## Crystals of space group P3m1 that contain nitrogen and their density, lattice parameter a and basal-plane lattice thermal conductivity at 300 K

The table below lists the density, lattice parameter a and basal-plane lattice thermal conductivity at 300 K of 7 crystals of space group P3m1 that contain nitrogen, all calculated with PET-MAD-S 1.6 in UPET 0.3.1.

| crystal | density (g/cm³) | a (Å) | basal-plane lattice thermal conductivity at 300 K (W/(m K)) |
|---|---|---|---|
| YScInN3 | 6.3 | 3.327 | 10 |
| ScIn5N6 | 6.3 | 3.547 | 65 |
| ScGa5N6 | 5.6 | 3.229 | 99 |
| ScAl5N6 | 3.3 | 3.164 | 126 |
| Ga3AlN4 | 5.4 | 3.163 | 163 |
| AlB3N4 | 3.4 | 2.695 | 185 |
| AlBPN | 3.0 | 3.164 | 225 |

There is an inverse tendency here: a higher basal-plane lattice thermal conductivity at 300 K usually comes with a lower density. Ga3AlN4 does not fit this tendency: its basal-plane lattice thermal conductivity at 300 K is higher than that of ScAl5N6 (163 W/(m K) against 126 W/(m K)), yet its density is higher (5.4 g/cm³ against 3.3 g/cm³).

Consider the series ScAl5N6 126 W/(m K), ScGa5N6 99 W/(m K), ScIn5N6 65 W/(m K). Only one element changes, moving down its group, and each step brings a smaller value of the basal-plane lattice thermal conductivity at 300 K. No crystal in the table exceeds AlBPN in basal-plane lattice thermal conductivity at 300 K, which reaches 225 W/(m K) there, and none falls below YScInN3, at 10 W/(m K).